Data for films that contain tin: surface energy and work function

The table lists the surface energy and work function of 16 films that contain tin, calculated with PBEsol in VASP 6.6.1.

```
crystal            crystal structure    film  surface energy (J/m²)  work function (eV)
VRh2Sn(100)                   I4/mmm   4.0 Å                   1.90                 4.6
Nb3Sn(111)                Cu3Au type   7.2 Å                   1.83                 4.6
Pd3Sn(311)                Cu3Au type   7.2 Å                   1.68                 4.7
VSnH(11-20)                    P-6m2   6.5 Å                   1.39                 4.2
NiSn(100)                       Pnma   8.8 Å                   1.37                 4.5
PtSn(11-20)                NiAs type   8.2 Å                   1.25                 4.7
NiAg2Sn(100)                  P4/nmm   6.2 Å                   1.13                 4.5
Si2Ge2SnC(010)                  Imm2   7.7 Å                   1.05                 5.0
AgSn2(110)                    I4/mmm   6.8 Å                   0.59                 4.4
Cd2SnTeSe2(11-20)               P3m1   6.3 Å                   0.54                 4.6
Sn5Se4S(11-20)                  R-3m   6.3 Å                   0.54                 4.2
In2Sn(010)                      C2/m   5.0 Å                   0.50                 4.2
SnPb3(0001)                 P6_3/mmc   8.5 Å                   0.49                 4.0
InSn(010)                       C2/m   6.6 Å                   0.42                 4.0
SiGeSn2(010)                      Cm   5.5 Å                   0.41                 4.3
GeSn(10-10)                NiAs type  10.0 Å                   0.40                 4.1
```

A higher surface energy mostly goes with a larger work function in these crystals. An exception is VSnH(11-20): its surface energy is higher than that of Cd2SnTeSe2(11-20) (1.39 J/m² against 0.54 J/m²), yet its work function is smaller (4.2 eV against 4.6 eV). No crystal in the table exceeds VRh2Sn(100) in surface energy (1.90 J/m²), and none falls below GeSn(10-10) (0.40 J/m²).